I run r2SCAN calculations in VASP for 18 crystals of space group P4/mmm that contain oxygen, and the table shows the resulting mean nearest-neighbour distance and formation energy.

\begin{tabular}{lrr}
\hline
crystal & mean nearest-neighbour distance (Å) & formation energy (eV/atom) \\
\hline
Ba2ZrTaO6 & 2.229 & -3.404 \\
Sr2ZrTaO6 & 2.201 & -3.361 \\
Ba2ZrSnO6 & 2.245 & -3.086 \\
SrTi2SnO6 & 2.119 & -2.944 \\
CsScNb2O7 & 2.085 & -2.872 \\
LuAl2InO6 & 1.980 & -2.807 \\
KScNb2O6 & 2.133 & -2.743 \\
K2TiWO6 & 2.082 & -2.606 \\
Na2TiWO6 & 2.027 & -2.594 \\
Li2TiWO6 & 1.982 & -2.558 \\
BaSc2SnO6 & 2.186 & -2.546 \\
ZrTaPb2O6 & 2.202 & -2.476 \\
TaBrO2 & 2.107 & -2.347 \\
Sr2LiAuO4 & 2.177 & -2.121 \\
TaHO2 & 1.909 & -1.980 \\
Mg2SO & 2.376 & -1.958 \\
LaNbSn2O6 & 2.243 & -1.916 \\
CrWO6 & 1.837 & -1.678 \\
\hline
\end{tabular}

CrWO6 has the smallest mean nearest-neighbour distance, 1.837 Å, and Mg2SO the largest, 2.376 Å. Here the formation energy and the mean nearest-neighbour distance seem unrelated, at least in any way the table makes clear. Compare Ba2ZrTaO6 and LaNbSn2O6. Their mean nearest-neighbour distance is nearly equal, 2.229 Å against 2.243 Å, yet the formation energy is -3.404 eV/atom for the one and -1.916 eV/atom for the other.